A look at minimum direct gaps in crystals of space group P-3m1

Calculations with HSE06, run in VASP, supplied the minimum direct gaps of the 16 crystals of space group P-3m1 collected in the table below. All values refer to crystal structures that were relaxed beforehand with r2SCAN. One column stands apart: the mean atomic mass is read off the formula, not obtained from the calculations.

| crystal | minimum direct gap (eV) | mean atomic mass (u) |
|---|---|---|
| SnPb2Se3 | 0.5 | 128.3 |
| BaMg2Bi2 | 1.0 | 120.8 |
| Cd2PbS3 | 2.0 | 88.0 |
| BaMg2Sb2 | 2.1 | 85.9 |
| Y3Sc2InN6 | 2.1 | 46.3 |
| BaMg2As2 | 2.2 | 67.2 |
| AlAuS2 | 2.2 | 72.0 |
| SrCa2As2 | 2.4 | 63.5 |
| La2Se3 | 2.6 | 102.9 |
| Zr2TiO6 | 3.6 | 36.3 |
| Sr3SeS2 | 3.8 | 67.7 |
| AlGaAg2O4 | 3.8 | 47.1 |
| TiSiO4 | 4.8 | 23.3 |
| Sr2CaO3 | 5.1 | 43.9 |
| Zr2HfO6 | 5.3 | 50.8 |
| BaSr2Hf3O9 | 5.5 | 66.1 |

As a rule, crystals with a larger minimum direct gap here have a lower mean atomic mass, though the pattern is not without exceptions. The trend does not always hold. Sr3SeS2 has a larger minimum direct gap than Y3Sc2InN6 (3.8 eV against 2.1 eV), yet its mean atomic mass is higher: 67.7 u compared with 46.3 u.